The following table gives 17 crystals that contain zinc together with their volume per atom and band gap, as obtained from PBE calculations run in Quantum ESPRESSO.

| crystal | structure | volume per atom (Å³) | band gap (eV) |
|---|---|---|---|
| MnZnAlCu | P4mm | 13.2 | 0.000 |
| ZnCdHgS3 | P3m1 | 24.3 | 0.456 |
| ZnGeO2 | R-3m | 11.9 | 0.492 |
| MgZn2Cd2Te5 | R3m | 33.2 | 0.781 |
| ZnPb | R-3m | 25.0 | 0.000 |
| Sr2ZnWO6 | Fm-3m | 13.0 | 2.958 |
| Mg2ZnPt3 | R-3m | 16.9 | 0.000 |
| ZnIr2B2 | I4/mmm | 11.3 | 0.000 |
| ZnAlTlO4 | R3m | 12.2 | 0.865 |
| ZnPt3 | Cu3Au type | 15.2 | 0.000 |
| Zn2CdHg3S6 | P3m1 | 24.4 | 0.170 |
| Zn3CdTe4 | P3m1 | 31.2 | 0.771 |
| Zn3SnO4 | P3m1 | 13.9 | 0.231 |
| ZnSiO3 | Ibam | 14.4 | 3.447 |
| TiZnO3 | Pna2_1 | 10.4 | 2.822 |
| TaZnSb2 | R3m | 30.3 | 0.000 |
| ZnIn6GeN8 | P3m1 | 14.9 | 0.000 |

MgZn2Cd2Te5 stands out with the largest volume per atom in the table (33.2 Å³), while the smallest volume per atom belongs to TiZnO3 (10.4 Å³). The volume per atom and the band gap seem to vary independently in this set of crystals, with no clear pattern linking them.

MnZnAlCu and Sr2ZnWO6 have nearly the same volume per atom, 13.2 Å³ and 13.0 Å³, but clearly different values of band gap: 0.000 eV and 2.958 eV. Taking the mean volume per atom of the 4 crystals that contain cadmium gives 28.3 Å³, and the same mean for all the others gives 15.6 Å³.